Results for films that contain indium, ionisation energy and band gap

The table lists 15 films that contain indium. For each, the ionisation energy and band gap come from HSE06@PBE calculations run in GPAW. The structures used here were relaxed beforehand with PBE.

| crystal | crystal structure | film | ionisation energy (eV) | band gap (eV) |
|---|---|---|---|---|
| AlInAs2(11-20) | R3m | 6.3 Å | 5.50 | 1.021 |
| GaIn2N3(100) | Cmc2_1 | 5.2 Å | 5.74 | 1.101 |
| GaInAsP(11-20) | R3m | 6.2 Å | 5.50 | 1.112 |
| AlIn5N6(10-10) | P31m | 15.8 Å | 6.00 | 1.223 |
| AlIn2As3(100) | I-4m2 | 8.5 Å | 5.35 | 1.565 |
| Ga2In3As2P3(010) | Cm | 8.3 Å | 5.50 | 1.776 |
| AlGaInN3(11-20) | P3m1 | 9.9 Å | 6.16 | 1.969 |
| Al2InN3(11-20) | P3m1 | 8.1 Å | 6.04 | 2.135 |
| GaIn2P3(100) | I-4m2 | 4.1 Å | 5.80 | 2.240 |
| Ga2InAsP2(100) | Imm2 | 4.0 Å | 5.81 | 2.474 |
| In2O3(0001) | R-3c | 12.3 Å | 7.44 | 2.591 |
| AlGaIn2P4(11-20) | P3m1 | 4.0 Å | 6.20 | 2.753 |
| AlInS3(10-10) | R-3 | 5.5 Å | 7.10 | 2.769 |
| CsInI2(10-10) | P-3m1 | 4.5 Å | 5.55 | 3.008 |
| NaInF4(11-20) | R-3m | 5.8 Å | 10.78 | 6.657 |

On the whole, the band gap is larger where the ionisation energy is higher. Not every pair follows the tendency. AlGaInN3(11-20) has a higher ionisation energy than CsInI2(10-10) (6.16 eV against 5.55 eV), yet its band gap of 1.969 eV is smaller than the 3.008 eV of CsInI2(10-10). Likewise, the ionisation energy of GaIn2N3(100) is higher than that of AlIn2As3(100) (5.74 eV and 5.35 eV), yet its band gap is smaller, with 1.101 eV for GaIn2N3(100) and 1.565 eV for AlIn2As3(100). Of the crystals in the table, NaInF4(11-20) has the highest ionisation energy, 10.78 eV, and AlIn2As3(100) the lowest ionisation energy, 5.35 eV.